### Table of band gaps for crystals that contain magnesium

Calculations with PBEsol+D3(BJ), performed in GPAW, provide the band gaps of 11 crystals that contain magnesium, which are shown in the table. All structures had first been relaxed using r2SCAN, and these calculations start from the relaxed geometries. The mean atomic mass is not a result of the calculations. It follows directly from the chemical formula.

<table>
<tr><th>crystal</th><th>structure</th><th>band gap (eV)</th><th>mean atomic mass (u)</th></tr>
<tr><td>NaMgP</td><td>P4/nmm</td><td>1.624</td><td>26.1</td></tr>
<tr><td>MgGeO3</td><td>R32</td><td>3.087</td><td>29.0</td></tr>
<tr><td>NaMgBO3</td><td>C2/c</td><td>3.829</td><td>17.7</td></tr>
<tr><td>MgZnO2</td><td>Pna2_1</td><td>2.094</td><td>30.4</td></tr>
<tr><td>Mg2CdGeO4</td><td>Cm</td><td>0.287</td><td>37.2</td></tr>
<tr><td>Mg2Zn4Te3S3</td><td>Cm</td><td>0.629</td><td>65.8</td></tr>
<tr><td>Mg6Sb3As</td><td>R-3m</td><td>0.199</td><td>58.6</td></tr>
<tr><td>MgHg4S5</td><td>I-4</td><td>0.218</td><td>98.7</td></tr>
<tr><td>Mg2ZnCd2O5</td><td>Cm</td><td>0.812</td><td>41.9</td></tr>
<tr><td>MgZn3O4</td><td>Pc</td><td>1.290</td><td>35.6</td></tr>
<tr><td>MgZn3Se3S</td><td>Pm</td><td>1.491</td><td>61.2</td></tr>
</table>

Crystals with a higher mean atomic mass tend to have a smaller band gap, although the relation is not strict. The comparison of MgZn3Se3S with Mg2CdGeO4 runs against this pattern. Although MgZn3Se3S has a higher mean atomic mass (61.2 u versus 37.2 u), its band gap of 1.491 eV is larger than that of Mg2CdGeO4 (0.287 eV). Of all the entries, Mg6Sb3As shows the smallest band gap and NaMgBO3 the largest, with values of 0.199 eV and 3.829 eV respectively.